For 15 point defects in crystals that contain tungsten, the gap between filled and empty levels and defect formation energy were calculated with PBE+D3(BJ) using GPAW 26.7.0, and the table gives the results.

| crystal | crystal structure | defect | gap between filled and empty levels (eV) | defect formation energy (eV) |
|---|---|---|---|---|
| WSeS | P-3m1 | Se vacancy (site 2 of 2), cell of 35 atoms | 0.810 | 2.835 |
| W4Se7S | P3m1 | Se vacancy (site 4 of 7), cell of 35 atoms | 0.778 | 3.118 |
| WMoTeSe3 | P3m1 | Se-on-Te antisite, cell of 24 atoms | 0.686 | -0.726 |
| WMoSeS3 | P3m1 | Se vacancy (next to 3 W), cell of 35 atoms | 0.578 | 2.721 |
| W5Se4S6 | Cm | S vacancy (site 5 of 6), cell of 29 atoms | 0.565 | 3.541 |
| WMoSe4 | P-6m2 | Se vacancy (next to 3 W), cell of 23 atoms | 0.539 | 3.233 |
| W2Mo2Se7S | P3m1 | S-on-Se antisite (site 2 of 7), cell of 36 atoms | 0.524 | -0.475 |
| WMo3Se8 | P-6m2 | Se vacancy (site 3 of 4), cell of 35 atoms | 0.265 | 3.097 |
| WMo3Se2S6 | Cm | S vacancy (site 3 of 6), cell of 23 atoms | 0.155 | 3.361 |
| WMoSe2S2 | P3m1 | Mo vacancy (next to 6 Se), cell of 35 atoms | 0.000 | 5.303 |
| WSe2 | P6_3/mmc | Se-on-W antisite, cell of 24 atoms | 0.000 | 5.662 |
| W2Mo2Se5S3 | Pm | Cu interstitial, cell of 25 atoms | 0.000 | 1.571 |
| WMoTe4 | P-6m2 | Te-on-W antisite, cell of 24 atoms | 0.000 | 2.694 |
| W2Se3S | P3m1 | W vacancy (next to 3 S and 3 Se), cell of 23 atoms | 0.000 | 5.365 |
| WMoTe2S2 | P-6m2 | Te vacancy, −0.75% biaxial strain in the (0001) plane, cell of 23 atoms | 0.000 | 1.910 |

Sorting by the defect formation energy leaves the gap between filled and empty levels without a clear pattern. The highest defect formation energy in the table belongs to the Se-on-W antisite in WSe2, at 5.662 eV, and the lowest to the Se-on-Te antisite in WMoTeSe3, at -0.726 eV. Averaged over the 3 crystals that contain tellurium, the defect formation energy is 1.293 eV, against 3.278 eV for the rest.

Defect energies are for neutral defects and for atoms exchanged with the pure elements.